### Calculated band gap and net spin moment per atom of single layers

For 18 single layers, the band gap and net spin moment per atom given below were obtained from HSEsol calculations carried out in VASP 6.6.1. The calculations were performed on structures relaxed beforehand with PBE.

| crystal | band gap (eV) | net moment per atom (μB) |
|---|---|---|
| CrCl3 | 3.920 | 0.75 |
| FeBiSbTe4 | 0.000 | 0.57 |
| CrSe2 | 0.000 | 0.76 |
| CrBr3 | 3.079 | 0.75 |
| VTeSe | 0.427 | 0.33 |
| MnPtSe3S | 0.505 | 0.50 |
| MnPtSeS3 | 0.887 | 0.50 |
| VS2 | 1.221 | 0.33 |
| CoCl2 | 3.961 | 1.00 |
| CoBiSbTe4 | 0.000 | 0.14 |
| MnFeP2Te6 | 0.000 | 0.45 |
| MnPTe3 | 0.000 | 0.96 |
| VAsCl | 0.000 | 0.43 |
| VAsBr | 0.000 | 0.33 |
| CuF2 | 4.550 | 0.33 |
| V2WMoO10 | 2.554 | 0.14 |
| CrI3 | 2.073 | 0.75 |
| FeTe | 0.000 | 1.40 |

Within this set, the net spin moment per atom gives no useful indication of the band gap. CrSe2 and CrBr3 have nearly the same net spin moment per atom (0.76 μB and 0.75 μB) but clearly different band gaps (0.000 eV and 3.079 eV).